Calculated values of effective hole masses for 8 crystals of space group P3m1 follow. Method: PBE+D4, program: CP2K. Before the calculations, each structure was relaxed using PBEsol. The mean atomic mass is not a calculated result. It follows from the formula.

| crystal | mean atomic mass (u) | hole mass (mₑ) |
|---|---|---|
| GaIn5P6 | 69.1 | 0.14 |
| AlGaIn6N8 | 56.1 | 0.16 |
| Mg2HgTe3 | 105.3 | 0.16 |
| ZnHgS2 | 82.5 | 0.17 |
| GaBP2 | 35.6 | 0.32 |
| MgZnSe2 | 61.9 | 0.34 |
| Mg3Zn5SeS7 | 44.0 | 0.45 |
| Al3InN4 | 31.5 | 0.71 |

Al3InN4 has the largest effective hole mass in the table, 0.71 mₑ, and GaIn5P6 the smallest, 0.14 mₑ. As a rule, the entries with larger effective hole masses show lower mean atomic masses. Counterexample: Mg2HgTe3, effective hole mass 0.16 mₑ, mean atomic mass 105.3 u, against GaIn5P6, effective hole mass 0.14 mₑ, mean atomic mass 69.1 u. The effective hole mass is larger for Mg2HgTe3, the mean atomic mass higher.